## Point defects in crystals that contain aluminium and their calculated maximum atomic spin moment and gap between filled and empty levels

These 10 point defects in crystals that contain aluminium are listed with their maximum atomic spin moment and gap between filled and empty levels, which we calculated with PBEsol in Quantum ESPRESSO. The crystal structures were relaxed beforehand with PBE, a different method from the one used here.

| crystal | crystal structure | defect | max. spin moment of an atom (μB) | gap between filled and empty levels (eV) |
|---|---|---|---|---|
| K8LiAlP4 | C2/m | 25% Ge | 0.259 | 0.000 |
| Al2AsP | P-4m2 | As vacancy, cell of 31 atoms | 0.043 | 0.000 |
| Be2Al3GaO8 | Pm | Al vacancy (site 1 of 3), cell of 41 atoms | 0.774 | 0.000 |
| ScAl2GaO6 | R3 | Sc vacancy, cell of 39 atoms | 0.431 | 0.000 |
| CsAlO2 | Fd-3m | Al vacancy, cell of 31 atoms | 0.521 | 0.042 |
| AlGaS3 | C2/m | Ga vacancy, cell of 29 atoms | 0.250 | 0.085 |
| Al2O3 | C2/m | Zr-doped, cell of 30 atoms | 0.257 | 0.283 |
| AlGa3O6 | R3 | 16.7% N | 0.573 | 0.382 |
| AlBO3 | R-3c | Ge-doped, cell of 40 atoms | 0.140 | 0.473 |
| AlN | wurtzite | H interstitial, cell of 37 atoms | 0.417 | 0.787 |

In this table, maximum atomic spin moment and gap between filled and empty levels show no clear relation. The Al vacancy in Be2Al3GaO8 has the largest maximum atomic spin moment in the table, 0.774 μB, while the As vacancy in Al2AsP has the smallest, 0.043 μB.